### A table of density, mean nearest-neighbour distance and band gap for crystals of space group C2/m

The table lists the density, mean nearest-neighbour distance and band gap of 7 crystals of space group C2/m, calculated with GFN1-xTB in tblite. Unlike the other columns, the mean atomic mass comes from the formula, not from the calculations.

```json
[
  {"crystal": "NaAg4Br5", "density (g/cm³)": 5.7, "mean atomic mass (u)": 85.4, "mean nearest-neighbour distance (Å)": 2.8612, "band gap (eV)": 2.12},
  {"crystal": "Pt2Se3S", "density (g/cm³)": 9.8, "mean atomic mass (u)": 109.9, "mean nearest-neighbour distance (Å)": 2.3866, "band gap (eV)": 0.00},
  {"crystal": "LiAg3I4", "density (g/cm³)": 6.2, "mean atomic mass (u)": 104.8, "mean nearest-neighbour distance (Å)": 3.0003, "band gap (eV)": 1.91},
  {"crystal": "WSeS", "density (g/cm³)": 9.1, "mean atomic mass (u)": 98.3, "mean nearest-neighbour distance (Å)": 2.4451, "band gap (eV)": 1.54},
  {"crystal": "CoMo2S4", "density (g/cm³)": 5.6, "mean atomic mass (u)": 54.2, "mean nearest-neighbour distance (Å)": 2.3839, "band gap (eV)": 0.00},
  {"crystal": "SiGe2", "density (g/cm³)": 4.1, "mean atomic mass (u)": 57.8, "mean nearest-neighbour distance (Å)": 2.4602, "band gap (eV)": 0.27},
  {"crystal": "Si3Ge2", "density (g/cm³)": 3.3, "mean atomic mass (u)": 45.9, "mean nearest-neighbour distance (Å)": 2.4391, "band gap (eV)": 0.31}
]
```

Ordered by mean nearest-neighbour distance, the crystals fall roughly into the same order of band gap. The trend does not hold for LiAg3I4 relative to NaAg4Br5. The mean nearest-neighbour distance is larger for LiAg3I4 (3.0003 Å) than for NaAg4Br5 (2.8612 Å), while the band gap is smaller for LiAg3I4 (1.91 eV) than for NaAg4Br5 (2.12 eV). With a mean nearest-neighbour distance of 2.4451 Å, WSeS nearly matches SiGe2 at 2.4602 Å, yet the band gap differs markedly, 1.54 eV against 0.27 eV.